The following data cover 12 crystals of three elements. For each crystal they give the mean nearest-neighbour distance and density, calculated with LDA in SIESTA 5.4.2.

```
crystal                mean nearest-neighbour distance (Å)  density (g/cm³)
NbW3S8 (P-6m2)                                      2.4068              7.3
WPF (P-6m2)                                         2.3846              9.1
HfTaC2 (P2/m)                                       2.2267             14.1
W2Si3C5 (I-4m2)                                     1.9191              7.6
Al2SeS (R3m)                                        2.3744              3.1
AlIn5N6 (P-4m2)                                     2.0924              6.6
ScAuSi (half-Heusler)                               2.6296              8.0
AgGeB (P6_3/mmc)                                    2.3063              7.3
TaAlO4 (C2/m)                                       1.8516              6.5
RbInTe2 (I4/mcm)                                    3.0251              5.6
Zr3HfSe8 (C2/m)                                     2.6461              7.1
Ga4SbAs3 (Cm)                                       2.4681              5.4
```

The density ranges from 3.1 g/cm³ for Al2SeS to 14.1 g/cm³ for HfTaC2. The mean nearest-neighbour distance varies without a clear dependence on the density. A mean density of 5.4 g/cm³ is found for the 3 crystals that contain aluminium. The other crystals give a mean of 7.9 g/cm³.